The values below are volume per atom and formation energy of 11 crystals of three elements, computed with MS2 as implemented in VASP. Values of mean atomic mass follow from each formula and are not outputs of the calculations.

\begin{tabular}{lrrr}
\hline
crystal & mean atomic mass (u) & volume per atom (Å³) & formation energy (eV/atom) \\
\hline
Ti2AlC (P6\_3/mmc) & 33.7 & 13.806 & -0.74 \\
Al4AsP3 (Amm2) & 34.5 & 21.011 & -0.71 \\
V2AlC (P6\_3/mmc) & 35.2 & 11.857 & -0.51 \\
NaSbO3 (cubic perovskite) & 38.5 & 11.947 & -1.68 \\
HfSiO4 (I4\_1/amd) & 45.1 & 10.658 & -3.36 \\
NbMoSi (P-62m) & 72.3 & 15.346 & -0.49 \\
SiGe5Sn2 (P3m1) & 78.6 & 25.437 & 0.09 \\
KMgBi (P4/nmm) & 90.8 & 33.698 & -0.47 \\
Hf2TaC3 (P-3m1) & 95.7 & 11.787 & -0.90 \\
GeSn2Pb3 (Imm2) & 155.3 & 35.628 & 0.24 \\
HgPb3Te4 (Pm-3m) & 166.6 & 31.908 & -0.26 \\
\hline
\end{tabular}

As a tendency, the volume per atom grows with the formation energy across these crystals. Against this tendency, V2AlC combines a higher formation energy than Ti2AlC (−0.51 eV/atom against −0.74 eV/atom) with a volume per atom that is smaller (11.857 Å³ against 13.806 Å³). A further exception is SiGe5Sn2, which has a higher formation energy than KMgBi (0.09 eV/atom against −0.47 eV/atom) but a smaller volume per atom (25.437 Å³ against 33.698 Å³).